The following table summarises the minimum direct gap and ionisation energy obtained so far for 13 films that contain germanium. Every value comes from a calculation with HSE06, run in VASP 6.6.1. Structural relaxation had already been carried out with PBEsol before these values were calculated.

| crystal | crystal structure | film | minimum direct gap (eV) | ionisation energy (eV) |
|---|---|---|---|---|
| Ge3SnTe4(010) | Cm | 4.2 Å | 0.9 | 4.7 |
| GeSnTeSe(010) | Cm | 10.4 Å | 0.9 | 4.8 |
| Ge4SnTe4S(11-20) | R3m | 8.4 Å | 1.2 | 4.9 |
| GeSnTeS(11-20) | R3m | 8.3 Å | 1.2 | 4.9 |
| Ge3TeSeS(11-20) | P3m1 | 7.9 Å | 1.3 | 5.0 |
| Cu2GeS3(010) | Cc | 16.7 Å | 1.4 | 5.8 |
| Si2Ge(100) | C2/m | 17.5 Å, H-capped | 1.5 | 4.9 |
| Ge4SnTe2S3(11-20) | R3m | 4.0 Å | 1.6 | 5.3 |
| GeSnO4(001) | P-42_1m | 12.2 Å | 1.7 | 7.1 |
| SiGe(110) | zinc blende | 9.8 Å, H-capped | 1.7 | 4.9 |
| Si3Ge2Sn(11-20) | P3m1 | 8.1 Å, H-capped | 1.8 | 5.0 |
| Ge15As2N18(0001) | – | 8 Å, As at the surface | 2.1 | 6.3 |
| Cs2GeCl6(111) | Fm-3m | 17.7 Å | 3.6 | 7.5 |

The highest ionisation energy in the table belongs to Cs2GeCl6(111) (7.5 eV), and the lowest to Ge3SnTe4(010) (4.7 eV). Looking across the table, the minimum direct gap and the ionisation energy mostly move together, so that a larger minimum direct gap usually comes with a higher ionisation energy.

This tendency does not hold everywhere. SiGe(110) has a larger minimum direct gap than Cu2GeS3(010) (1.7 eV against 1.4 eV), yet its ionisation energy of 4.9 eV is lower than the 5.8 eV of Cu2GeS3(010). If we group together the 6 crystals that contain tellurium, their mean ionisation energy comes to 4.9 eV, while the other crystals average 5.9 eV.